Here are 6 indium-doped crystals with their change in volume per atom, distance to the site's neighbours and substitution energy. None of these numbers were measured. They come from SevenNet-l3i5 calculations run in SevenNet 0.13.0.

\begin{tabular}{lrrrrr}
\hline
crystal & crystal structure & defect & change in volume (\%) & mean distance to neighbours (Å) & substitution energy (eV) \\
\hline
SiGeSn2O8 & Cmmm & In-doped, cell of 48 atoms & 1.79 & 2.1392 & 0.81 \\
Li2Si & R-3m & In-doped, cell of 24 atoms & 2.61 & 2.5520 & 0.48 \\
SiGe11 & P3m1 & In-doped, cell of 48 atoms & 1.41 & 2.6428 & 0.40 \\
Si2Sn & Cm & In-doped, cell of 36 atoms & 0.16 & 2.6703 & 0.15 \\
W3MoSi8 & Pmmm & In-doped, cell of 24 atoms & 2.98 & 2.7216 & 2.81 \\
CaLiP & P-62m & In-doped, cell of 27 atoms & 1.88 & 3.0617 & 1.17 \\
\hline
\end{tabular}

At the top for change in volume per atom stands In-doped W3MoSi8, with 2.98 %. At the bottom stands In-doped Si2Sn, with 0.16 %. Crystals with a higher substitution energy mostly have a larger change in volume per atom as well. The rule is not strict, though. The tendency does not hold for In-doped SiGeSn2O8 and In-doped Li2Si. With 0.81 eV against 0.48 eV, In-doped SiGeSn2O8 has the higher substitution energy, but with 1.79 % against 2.61 %, its change in volume per atom is smaller. The defects are neutral. Their energies are for atoms exchanged with the pure elements.